## Electron affinity, band gap and ionisation energy for a set of films that contain aluminium

This table holds calculated electron affinity, band gap and ionisation energy for 7 films that contain aluminium. The calculations used HSE06@PBE and were run in GPAW. The geometries used here come from a prior r2SCAN relaxation.

| crystal | crystal structure | film | electron affinity (eV) | band gap (eV) | ionisation energy (eV) |
|---|---|---|---|---|---|
| Al2GaAs3(11-20) | P3m1 | 6.0 Å | 4.687 | 0.995 | 5.7 |
| AlGaO3(010) | Cc | 11.2 Å | 3.568 | 4.893 | 8.5 |
| Ga3AlAs4(11-20) | P3m1 | 4.0 Å | 3.427 | 2.551 | 6.0 |
| AlInO3(11-20) | R3c | 5.2 Å | 4.480 | 3.111 | 7.6 |
| AlB2N3(010) | Cc | 4.0 Å | 2.845 | 3.911 | 6.8 |
| AlGa2Sb3(100) | I-4m2 | 8.8 Å | 3.735 | 1.212 | 4.9 |
| Al2GaAsP2(11-20) | P3m1 | 3.9 Å | 3.412 | 2.839 | 6.3 |

The band gap and the ionisation energy tend to increase together in this table. The tendency does not hold for AlB2N3(010) and AlInO3(11-20). Here AlB2N3(010) has the larger band gap, 3.911 eV against 3.111 eV, but a lower ionisation energy, 6.8 eV against 7.6 eV. For AlGaO3(010) the band gap is 4.893 eV, the largest value here. For Al2GaAs3(11-20) it is 0.995 eV, the smallest value.